**Table of Debye temperature, Poisson's ratio, lattice parameter a and formation energy for crystals with the cubic perovskite structure**

This table covers 13 crystals with the cubic perovskite structure. For each one it gives the Debye temperature, Poisson's ratio, lattice parameter a and formation energy. We calculated these with r2SCAN, using VASP 6.6.1.

| crystal | elastic Debye temperature (K) | Poisson's ratio | a (Å) | formation energy (eV/atom) |
|---|---|---|---|---|
| BaGeO3 | 596.07 | 0.208 | 3.921 | -2.36 |
| SrGeO3 | 687.48 | 0.212 | 3.810 | -2.48 |
| BaSnO3 | 516.77 | 0.228 | 4.136 | -2.50 |
| BaTiO3 | 626.44 | 0.228 | 3.998 | -3.45 |
| NaSbO3 | 686.84 | 0.229 | 3.901 | -1.72 |
| KTaO3 | 621.12 | 0.236 | 3.996 | -2.95 |
| GdGaO3 | 559.50 | 0.265 | 3.818 | -2.78 |
| CsSnI3 | 129.64 | 0.285 | 6.243 | -1.18 |
| CsCdI3 | 141.90 | 0.290 | 5.985 | -1.27 |
| SrNbO3 | 556.41 | 0.295 | 4.039 | -3.14 |
| CsPbI3 | 115.97 | 0.298 | 6.349 | -1.31 |
| CsSnBr3 | 151.39 | 0.306 | 5.819 | -1.47 |
| CsPbBr3 | 135.94 | 0.311 | 5.917 | -1.59 |

In the table, the Debye temperature ranges from 115.97 K for CsPbI3 to 687.48 K for SrGeO3. So SrGeO3 has the highest Debye temperature and CsPbI3 the lowest Debye temperature. There is a trend in the table. Crystals with a larger lattice parameter a tend to have a lower Debye temperature. BaTiO3 and GdGaO3 go against this trend. The lattice parameter a of BaTiO3 is larger (3.998 Å against 3.818 Å). But its Debye temperature is higher (626.44 K against 559.50 K).